Listed below are the defect formation energy, density of states near the Fermi level and outward shift of the neighbours of 16 point defects in crystals that contain tungsten. All values were obtained from PBEsol calculations in VASP.

```
crystal    crystal structure                                                           defect  defect formation energy (eV)  DOS within 0.4 eV of the Fermi level (states/eV per atom)  mean outward shift of neighbours (Å)
IrWO4                   Cmmm               O vacancy (next to 2 Ir and 1 W), cell of 23 atoms                         3.996                                                       0.35                                 −0.37
IrRu2WO8                Cmmm               O vacancy (next to 2 Ru and 1 W), cell of 23 atoms                         4.353                                                       0.64                                 −0.12
ZrW2             cubic Laves                                      W vacancy, cell of 23 atoms                         4.208                                                       0.75                                 −0.08
NbW3                    Cmmm                        W vacancy (8-fold site), cell of 35 atoms                         4.104                                                       0.58                                 −0.03
W3Mo2Si10               C2/m        Si vacancy (next to 1 Mo, 5 Si and 4 W), cell of 29 atoms                         3.105                                                       0.34                                 −0.03
TaW3Si8               P4/mmm        Si vacancy (next to 5 Si, 2 Ta and 3 W), cell of 23 atoms                         3.079                                                       0.37                                 −0.02
Re3WB8                  Imm2                       Re vacancy (site 1 of 2), cell of 23 atoms                         5.857                                                       0.30                                 −0.01
TaWMo2N4                P2/m                 W-on-Mo antisite (site 1 of 2), cell of 32 atoms                         0.486                                                       0.42                                 −0.01
TaW6Mo                  R-3m  Mo-on-W antisite (next to 3 Mo, 1 Ta and 4 W), cell of 32 atoms                        −0.016                                                       0.40                                  0.00
IrWO6                 P4/mmm                               W-on-Ir antisite, cell of 32 atoms                        −6.478                                                       0.37                                  0.00
WMoSi4                P4/mmm                              Si-on-Mo antisite, cell of 24 atoms                         5.273                                                       0.27                                  0.03
WMoAsP3                   Cm                              As-on-Mo antisite, cell of 36 atoms                         3.670                                                       0.21                                  0.08
ReWO6                   Cmmm                        O vacancy (site 6 of 6), cell of 23 atoms                         4.010                                                       0.27                                  0.12
TiWO4                P-42_1m                                      W vacancy, cell of 23 atoms                         1.220                                                       0.23                                  0.15
WSiC2                   P3m1                                      W vacancy, cell of 35 atoms                         3.170                                                       0.34                                  0.17
ReW2O9                  Cmmm                        O vacancy (site 1 of 4), cell of 23 atoms                         3.807                                                       0.26                                  0.23
```

The O vacancy in ReW2O9 has the largest outward shift of the neighbours of all entries, 0.23 Å, while the O vacancy in IrWO4 has the smallest outward shift of the neighbours, −0.37 Å. Crystals with a higher density of states near the Fermi level tend to have a smaller outward shift of the neighbours, although not without exception.

Compared with the Si vacancy in W3Mo2Si10, the Mo-on-W antisite in TaW6Mo has a higher density of states near the Fermi level (0.40 states/eV per atom against 0.34 states/eV per atom) and nevertheless a larger outward shift of the neighbours (0.00 Å against −0.03 Å). A further exception is the W-on-Mo antisite in TaWMo2N4: its density of states near the Fermi level of 0.42 states/eV per atom is higher than that of the O vacancy in IrWO4 (0.35 states/eV per atom), yet its outward shift of the neighbours of −0.01 Å is larger than that of the O vacancy in IrWO4 (−0.37 Å). Averaged over the 3 crystals that contain iridium, the outward shift of the neighbours is −0.16 Å, while the other crystals give a mean of 0.05 Å.

Defect energies are for the neutral charge state and for exchange of atoms with the elements in their pure form.